Computed ionisation energy, band gap and electron affinity of selected films with (110) faces that contain nitrogen

Listed below are 9 films with (110) faces that contain nitrogen together with their ionisation energy, band gap and electron affinity. All values were obtained from PBE calculations performed in CP2K. All calculations start from structures previously relaxed with PBEsol.

| crystal | crystal structure | film | ionisation energy (eV) | band gap (eV) | electron affinity (eV) |
|---|---|---|---|---|---|
| AlN(110) | zinc blende | 9.3 Å | 5.708 | 2.589 | 3.12 |
| Sc3Al2N5(110) | I4/mmm | 4.3 Å | 3.561 | 1.269 | 2.29 |
| YAl2N3(110) | Cmc2_1 | 10.0 Å | 3.695 | 2.090 | 1.60 |
| ScAlN2(110) | P4/mmm | 6.4 Å | 3.637 | 1.322 | 2.31 |
| YSc4GaN6(110) | – | 9 Å, Ga at the surface | 4.375 | 0.375 | 4.00 |
| MgSiN2(110) | I-42d | 9.8 Å | 5.408 | 2.680 | 2.73 |
| Ga5In2N7(110) | – | 11 Å, In at the surface | 4.653 | 0.271 | 4.38 |
| YSc4N5(110) | I4/m | 15.3 Å | 3.858 | 0.290 | 3.57 |
| YSc4InN6(110) | – | 9 Å, In at the surface | 4.194 | 0.464 | 3.73 |

Ga5In2N7(110) shows the largest electron affinity in the set, 4.38 eV, while YAl2N3(110) shows the smallest, 1.60 eV. A larger band gap goes, for most of the crystals, with a smaller electron affinity. The tendency does not hold for AlN(110) and Sc3Al2N5(110). Although the band gap of AlN(110) is larger (2.589 eV compared with 1.269 eV), its electron affinity, 3.12 eV, is larger than that of Sc3Al2N5(110), 2.29 eV. For the 4 crystals that contain aluminium, the electron affinity averages 2.33 eV. The other crystals average 3.68 eV.